The table lists band gaps for 13 crystals of space group R3m, calculated with rSCAN in GPAW. The geometries were taken from an earlier relaxation with PBEsol. The column for mean atomic mass is taken from the formula, not from the calculations.

| crystal | mean atomic mass (u) | band gap (eV) |
|---|---|---|
| AlGaSbP | 62.4 | 0.00 |
| CuBiSe2 | 107.6 | 0.00 |
| In2SbP | 95.6 | 0.00 |
| KTiSe2 | 61.2 | 0.00 |
| MgSnTeC | 70.7 | 0.00 |
| ZrSiC2 | 35.8 | 1.24 |
| RbK3ZnP2 | 47.2 | 1.24 |
| CsGeCl3 | 62.4 | 1.31 |
| ScInN2 | 46.9 | 1.65 |
| MgSiN2 | 20.1 | 2.09 |
| ScGaN2 | 35.7 | 2.68 |
| ZrTiPb2O6 | 64.9 | 2.90 |
| ScAlN2 | 25.0 | 3.46 |

The band gap and the mean atomic mass tend to move in opposite directions: a larger band gap usually comes with a lower mean atomic mass. Compare ZrTiPb2O6 with ZrSiC2. With 2.90 eV, ZrTiPb2O6 has a larger band gap than ZrSiC2 (1.24 eV), and still its mean atomic mass of 64.9 u is higher than that of ZrSiC2, which is 35.8 u. Replacing one element by its heavier group neighbours, as in ScAlN2 3.46 eV, ScGaN2 2.68 eV, ScInN2 1.65 eV, decreases the band gap each time.